For this exercise we take 13 crystals that contain phosphorus and tabulate their shear modulus and elastic constant C11, values that were calculated with PBEsol using Quantum ESPRESSO 7.5. Only the mean atomic mass does not stem from the calculations, since the formula already determines it.

```
crystal	shear modulus (GPa)	C11 (GPa)	mean atomic mass (u)
Li4PCl (R-3m)	18.5	68.7	15.70
Li3P (Fm-3m)	39.9	69.9	12.95
AlInSbP (P3m1)	25.7	89.2	73.63
AlGaBiP (P3m1)	25.5	92.3	84.16
CdGeP2 (I-42d)	37.1	109.9	61.75
Ca3PF3 (Pm-3m)	35.5	117.0	29.74
AlGa2SbP2 (I-4m2)	41.2	138.9	58.36
Al4AsP3 (P3m1)	42.7	146.3	34.47
AlGa2P3 (I-4m2)	50.4	162.6	43.23
AlGa3P4 (P-4m2)	51.1	163.6	45.01
ScPdP (half-Heusler)	43.8	164.9	60.78
Al2PN (P3m1)	55.7	185.6	24.74
InB2PN2 (I-4m2)	118.1	361.3	32.57
```

Broadly speaking, the crystals with a higher elastic constant C11 are also those with a higher shear modulus, though the link is a tendency rather than a rule. One exception is AlGaBiP compared with Li3P. Its elastic constant C11 of 92.3 GPa exceeds the 69.9 GPa of Li3P, while its shear modulus of 25.5 GPa is lower than the 39.9 GPa of Li3P. Of all the crystals in the table, InB2PN2 has the highest elastic constant C11, 361.3 GPa, and Li4PCl the lowest, 68.7 GPa.